Computed formation energies of crystals that contain manganese

This page collects 11 crystals that contain manganese together with their formation energies, which we calculated with PBEsol using VASP. Note on the columns: the mean atomic mass follows from the formula alone and does not depend on the calculations.

| crystal | structure | mean atomic mass (u) | formation energy (eV/atom) |
|---|---|---|---|
| Ti2MnNiO6 | R3 | 30.5 | -2.320 |
| Mn2CdO4 | I4_1/a | 40.9 | -1.521 |
| MnFeGe2 | P2_1 | 64.0 | -0.193 |
| HfMn3Fe3Si6 | P2 | 52.3 | -0.591 |
| MnFePt6 | P4/mmm | 160.2 | -0.252 |
| MnNi6Pt | Fm-3m | 75.3 | -0.075 |
| Na2Mn2BiAs | P4mm | 73.3 | -0.053 |
| NaMnCl4 | Cmmm | 36.6 | -1.216 |
| MnNiAsBr | P3m1 | 67.1 | -0.142 |
| Ca3MnReO7 | I4mm | 39.4 | -2.389 |
| CsRbMnHgF6 | P4_2/mmc | 58.8 | -2.287 |

Of all the crystals in the table, Na2Mn2BiAs has the highest formation energy at -0.053 eV/atom, while Ca3MnReO7 has the lowest at -2.389 eV/atom. The formation energy and the mean atomic mass broadly move together here, with a higher formation energy typically paired with a higher mean atomic mass.

Na2Mn2BiAs and MnFePt6 break the pattern: Na2Mn2BiAs has the higher formation energy of the two (-0.053 eV/atom versus -0.252 eV/atom), and still its mean atomic mass (73.3 u) is lower than that of MnFePt6 (160.2 u). A further exception is found in NaMnCl4 and CsRbMnHgF6, where NaMnCl4 has the higher formation energy of the two (-1.216 eV/atom versus -2.287 eV/atom) while its mean atomic mass (36.6 u) is lower than that of CsRbMnHgF6 (58.8 u). If we separate out the 3 crystals that contain oxygen, their mean formation energy is -2.077 eV/atom, against -0.601 eV/atom for the remainder of the table.